Calculated values of band gaps for crystals of space group I-4m2 that contain phosphorus

Using mBJ in VASP 6.6.1, we calculated the band gaps of 6 crystals of space group I-4m2 that contain phosphorus, which the table below summarizes. The calculations start from structures previously relaxed with PBE. The mean atomic mass is not a calculated result but follows directly from the chemical formula.

| crystal | mean atomic mass (u) | band gap (eV) |
|---|---|---|
| In3As2P | 87.5 | 0.7 |
| Al3As2P | 43.6 | 2.2 |
| Al5As2P3 | 37.8 | 2.2 |
| Ga3As2P | 65.0 | 1.7 |
| In3AsP2 | 80.2 | 1.0 |
| Ga5As2P3 | 59.1 | 2.0 |

Going down the group (Al3As2P 2.2 eV, Ga3As2P 1.7 eV, In3As2P 0.7 eV), the band gap decreases at every step. Where the band gap is larger, the mean atomic mass is usually lower.